### Results for crystals of space group P31m that contain sulfur: formation energy, lattice parameter c and band gap

Listed here are the formation energy, lattice parameter c and band gap of 6 crystals of space group P31m that contain sulfur, as obtained from LDA calculations run in SIESTA.

| crystal | formation energy (eV/atom) | c (Å) | band gap (eV) |
|---|---|---|---|
| Sn3Se5S | −0.3960 | 5.8042 | 0.2 |
| Zn6TeS5 | −0.7433 | 6.3181 | 1.9 |
| Mg3Zn3TeSe3S2 | −0.9234 | 6.6467 | 1.8 |
| Zn6Te3SeS2 | −0.4434 | 6.6748 | 0.4 |
| Hg6TeS5 | −0.3081 | 6.8145 | 0.0 |
| Zn6Te5S | −0.3275 | 6.8768 | 1.2 |

- Of the crystals in the table, Zn6TeS5 has the largest band gap (1.9 eV) and Hg6TeS5 the smallest (0.0 eV).
- In most cases, the crystals with a larger band gap are those with a lower formation energy.
- The tendency does not hold for Zn6TeS5 and Mg3Zn3TeSe3S2. With 1.9 eV against 1.8 eV, Zn6TeS5 has the larger band gap, but with −0.7433 eV/atom against −0.9234 eV/atom, its formation energy is higher.